## Table of outward shift of the neighbours, maximum shift of a host atom, density of states near the Fermi level and defect formation energy for point defects in crystals that contain vanadium

The table lists outward shift of the neighbours, maximum shift of a host atom, density of states near the Fermi level and defect formation energy for 9 point defects in crystals that contain vanadium, calculated with r2SCAN in VASP 6.6.1.

| crystal | crystal structure | defect | mean outward shift of neighbours (Å) | max. shift of a host atom (Å) | DOS within 0.4 eV of the Fermi level (states/eV per atom) | defect formation energy (eV) |
|---|---|---|---|---|---|---|
| VTlAgF6 | F-43m | Tl vacancy, cell of 35 atoms | 0.10 | 0.1 | 0.359 | 1.51 |
| V3Si | Pm-3n | Si vacancy, cell of 31 atoms | 0.04 | 0.0 | 1.162 | 5.22 |
| ZrV2 | cubic Laves | V-on-Zr antisite, cell of 24 atoms | -0.09 | 0.1 | 1.840 | 0.57 |
| NbVC2 | R-3m | Nb vacancy, cell of 27 atoms | 0.00 | 0.2 | 0.370 | 4.27 |
| V | bcc | V vacancy, cell of 31 atoms | -0.17 | 0.2 | 1.411 | 2.46 |
| TaVC2 | R-3m | V vacancy, cell of 27 atoms | 0.06 | 0.1 | 0.358 | 4.40 |
| V2AlC | P6_3/mmc | V vacancy, cell of 31 atoms | 0.00 | 0.1 | 0.529 | 3.83 |
| Ti3V2Si3 | P6_3/mcm | Ti-on-V antisite, cell of 32 atoms | 0.03 | 0.0 | 0.610 | 0.00 |
| V2H | I4_1/amd | H vacancy, cell of 23 atoms | -0.09 | 0.1 | 0.734 | 0.15 |

No crystal in the table exceeds the Tl vacancy in VTlAgF6 in outward shift of the neighbours (0.10 Å), and none falls below the V vacancy in V (-0.17 Å). Crystals with a higher density of states near the Fermi level tend to have a smaller outward shift of the neighbours. Not every pair fits. Although the density of states near the Fermi level of the Si vacancy in V3Si is higher than that of the Nb vacancy in NbVC2 (1.162 states/eV per atom, 0.370 states/eV per atom), its outward shift of the neighbours, 0.04 Å, is larger than the 0.00 Å of the Nb vacancy in NbVC2. Reference for defect energies: neutral defects, atoms exchanged with the pure elements.